### Crystals of space group Ama2: minimum optical phonon frequency, Young's modulus and volume per atom

For 8 crystals of space group Ama2, UPET calculations at the PET-OMat-S level give the minimum optical phonon frequency, Young's modulus and volume per atom shown below.

| crystal | min. optical phonon at Γ (cm⁻¹) | Young's modulus (GPa) | volume per atom (Å³) |
|---|---|---|---|
| Mn2RuGe | 112 | 243 | 12.78 |
| MnFeNiPd | 64 | 70 | 13.11 |
| Fe2NiSn | 96 | 166 | 13.67 |
| NbV2Ga | 84 | 91 | 15.07 |
| NiRe2Sn | 47 | 108 | 15.48 |
| Cu2AgSn | 48 | 38 | 16.28 |
| Nb2VSn | 83 | 97 | 17.85 |
| CuAgHgGeS4 | 21 | 41 | 22.43 |

Of all entries, Mn2RuGe has the highest Young's modulus (243 GPa) and Cu2AgSn the lowest (38 GPa). As minimum optical phonon frequency rises, Young's modulus mostly rises too. MnFeNiPd and NiRe2Sn break the pattern. The minimum optical phonon frequency of MnFeNiPd is higher (64 cm⁻¹ against 47 cm⁻¹), but its Young's modulus is lower (70 GPa against 108 GPa).